Crystals of space group I-4 compared by volume per atom, density and band gap

For 10 crystals of space group I-4, volume per atom, density and band gap were calculated with PBEsol, using VASP 6.6.1. The results are collected below. The mean atomic mass needs no calculation, since it follows from each formula.

```
crystal,volume per atom (Å³),density (g/cm³),mean atomic mass (u),band gap (eV)
LiGeBSe4,22.1,4.4,58.0,1.8
VAlS4,22.2,2.6,34.4,0.6
ZrZnCu2Se4,22.6,5.5,74.9,0.8
CdCuAgGeSe4,24.2,5.8,84.0,0.0
VAlSe4,25.2,4.3,65.6,0.3
Ga2HgSe4,25.3,6.1,93.7,0.9
Cu2HgGeTe4,28.1,6.7,113.8,0.0
VAlTe4,31.0,5.3,98.1,0.0
KGa2AuTe4,31.7,5.8,110.7,0.0
In2CdTe4,34.5,5.9,121.8,0.8
```

Density and mean atomic mass mostly change together, with higher densities going along with higher mean atomic masses. The trend does not always hold. CdCuAgGeSe4 has a higher density than VAlTe4 (5.8 g/cm³ against 5.3 g/cm³), yet its mean atomic mass is lower: 84.0 u compared with 98.1 u. The lower density of VAlTe4 comes from the room its atoms take up. Each occupies 31.0 Å³ on average, against 24.2 Å³ in CdCuAgGeSe4. This more than offsets the heavier atoms of VAlTe4, because density is mean atomic mass over volume per atom. With densities of 5.8 g/cm³ and 5.9 g/cm³, CdCuAgGeSe4 and In2CdTe4 are close in density. Their mean atomic masses, 84.0 u and 121.8 u, differ clearly. Going down the group in the series VAlS4 2.6 g/cm³, VAlSe4 4.3 g/cm³, VAlTe4 5.3 g/cm³, the density rises at each step. The 3 crystals that contain vanadium have a mean density of 4.1 g/cm³, the others one of 5.7 g/cm³.